**Fermi velocity and density of states near the Fermi level for a set of crystals that contain molybdenum**

This section reports Fermi velocity and density of states near the Fermi level of 16 crystals that contain molybdenum, computed with LDA in VASP 6.6.1. Geometry relaxation had been carried out with PBEsol and was not repeated here.

| crystal | structure | mean Fermi velocity (×10⁵ m/s) | DOS within 0.2 eV of the Fermi level (states/eV per atom) |
|---|---|---|---|
| LiMoO2 | R-3m | 6.6 | 0.241 |
| TaWMo | I4mm | 8.2 | 0.386 |
| MoP | WC type | 6.3 | 0.387 |
| MoGeSnC | Pmm2 | 4.5 | 0.501 |
| WMoN2 | P-6m2 | 6.4 | 0.531 |
| NbMo2 | Fmmm | 8.1 | 0.532 |
| ZrMoN2 | R-3m | 4.9 | 0.533 |
| MoN | WC type | 6.4 | 0.533 |
| WMo | Cmmm | 7.8 | 0.557 |
| WMo2 | I4/mmm | 7.3 | 0.567 |
| WMo3 | Immm | 7.3 | 0.573 |
| WMo2 | Fmmm | 7.4 | 0.581 |
| TaMo | Cmmm | 7.2 | 0.645 |
| ReMo2 | Fmmm | 6.5 | 0.891 |
| ZrMoSnC | Pmm2 | 3.0 | 0.896 |
| TiMoSnC | Pmm2 | 2.3 | 1.093 |

The highest density of states near the Fermi level in the table belongs to TiMoSnC (1.093 states/eV per atom), the lowest to LiMoO2 (0.241 states/eV per atom). Within this set, the Fermi velocity does not follow the density of states near the Fermi level in any evident way.

With almost equal densities of states near the Fermi level, 0.532 states/eV per atom for NbMo2 and 0.533 states/eV per atom for ZrMoN2, the two crystals differ clearly in Fermi velocity, at 8.1 ×10⁵ m/s and 4.9 ×10⁵ m/s. The 3 crystals that contain carbon have a mean density of states near the Fermi level of 0.830 states/eV per atom. For the others the mean is 0.535 states/eV per atom.